# Crystals that contain titanium compared by minimum optical phonon frequency, density and basal-plane product of resistivity and mean free path

Here we collect 9 crystals that contain titanium and list their minimum optical phonon frequency, density and basal-plane product of resistivity and mean free path. All values were calculated with PBEsol, using the unnamed code.

```
crystal    structure  min. optical phonon at Γ (cm⁻¹)  density (g/cm³)  basal-plane product of resistivity and mean free path (×10⁻¹⁶ Ω m²)
TiNbB           P3m1                              226             5.97                                                                 10.2
HfTiC2          R-3m                              206             9.38                                                                 27.1
Ti2VC3         P-3m1                              197             5.34                                                                 13.7
Ti3Al2W       P4/mmm                              144             6.68                                                                 15.0
Ti2W2SiGe       P4mm                              114            10.00                                                                 10.0
TiNbCu        P4/nmm                              104             7.51                                                                  6.4
TiCu            P3m1                               84             6.55                                                                 11.9
TiCuAg          P3m1                               75             8.14                                                                  8.2
Ti2TaMo3      P4/mmm                               47             9.97                                                                  4.5
```

As a rule, the crystals with a higher minimum optical phonon frequency also have a larger basal-plane product of resistivity and mean free path, though the rule is not strict. The tendency does not hold everywhere. Take TiNbB and Ti3Al2W: TiNbB has the higher minimum optical phonon frequency, 226 cm⁻¹ against 144 cm⁻¹, but its basal-plane product of resistivity and mean free path of 10.2 ×10⁻¹⁶ Ω m² is smaller than the 15.0 ×10⁻¹⁶ Ω m² of Ti3Al2W.